**Crystals that contain oxygen: elastic constant C44, bulk modulus, band gap and transverse speed of sound**

This entry collects elastic constant C44, bulk modulus, band gap and transverse speed of sound for 10 crystals that contain oxygen. None of the values is measured: I calculated all of them in VASP with PBEsol.

\begin{tabular}{lrrrrr}
\hline
crystal & structure & C44 (GPa) & bulk modulus (GPa) & band gap (eV) & transverse speed of sound (km/s) \\
\hline
RbLaO2 & R-3m & 24 & 72 & 3.3 & 2.580 \\
ZrHfSn2O8 & P-4m2 & 24 & 174 & 3.2 & 2.598 \\
SrNiO2 & P4/mmm & 65 & 130 & 0.0 & 3.516 \\
TcO3 & ReO3 type & 71 & 231 & 0.0 & 5.106 \\
Mg6HgO7 & I4/mmm & 74 & 143 & 0.0 & 3.804 \\
MgHfZnSnO6 & R3 & 83 & 176 & 3.1 & 3.452 \\
ZrSiO4 & I4\_1/a & 95 & 244 & 4.3 & 4.608 \\
GeSn3O8 & R-3 & 96 & 220 & 0.8 & 3.898 \\
AlGaO3 & R3c & 109 & 230 & 3.9 & 4.830 \\
ZrGe2O6 & P-31m & 145 & 226 & 3.5 & 4.489 \\
\hline
\end{tabular}

I see a general tendency for the bulk modulus to be higher in crystals whose transverse speed of sound is higher. The tendency does not hold for SrNiO2 and ZrHfSn2O8: with 3.516 km/s the transverse speed of sound of SrNiO2 is higher than the 2.598 km/s of ZrHfSn2O8, while the bulk modulus of SrNiO2, 130 GPa, is lower than that of ZrHfSn2O8, 174 GPa. RbLaO2 and ZrHfSn2O8 have nearly the same transverse speed of sound, 2.580 km/s and 2.598 km/s, but clearly different bulk moduli: 72 GPa and 174 GPa.

Measured band gaps are usually larger than those calculated with PBEsol.